## Calculated lattice parameter b, density and volume per atom of crystals of space group Pm

The table below gives the lattice parameter b, density and volume per atom of 10 crystals of space group Pm, calculated with Tersoff in LAMMPS 22 Jul 2025. The column for mean atomic mass requires no calculation, since it follows from the formula.

```
crystal   b (Å)  mean atomic mass (u)  density (g/cm³)  volume per atom (Å³)
Si11C    3.6601                 26.75            2.473                 17.96
Si7Ge    3.8614                 33.65            2.748                 20.33
Si5Ge    3.8687                 35.51            2.885                 20.44
Si13Ge3  3.8708                 36.44            2.953                 20.49
Si3Ge    3.8816                 39.22            3.155                 20.64
Si11Ge5  3.8922                 42.01            3.354                 20.80
Si5Ge3   3.9021                 44.79            3.550                 20.95
Si9Ge7   3.9096                 47.57            3.741                 21.12
Si7Ge9   3.9306                 53.14            4.116                 21.44
SiGe15   3.9900                 69.85            5.166                 22.45
```

At 22.45 Å³, the volume per atom of SiGe15 is the largest in the table. That of Si11C, at 17.96 Å³, is the smallest. Without exception, arranging the crystals by density also arranges them by volume per atom.